**Table: lattice parameter a and band gap for crystals with the cubic perovskite structure that contain oxygen**

For 6 crystals with the cubic perovskite structure that contain oxygen we calculated the lattice parameter a and band gap with BLYP in VASP 6.6.1, and the results are in the table below.

| crystal | a (Å) | band gap (eV) |
|---|---|---|
| PbTiO3 | 4.00 | 1.67 |
| KTaO3 | 4.06 | 2.09 |
| SnPbO3 | 4.17 | 0.63 |
| BaTaO3 | 4.18 | 0.00 |
| BaSnO3 | 4.24 | 0.00 |
| BaZrO3 | 4.28 | 3.12 |

We see no clear connection between the lattice parameter a and the band gap here.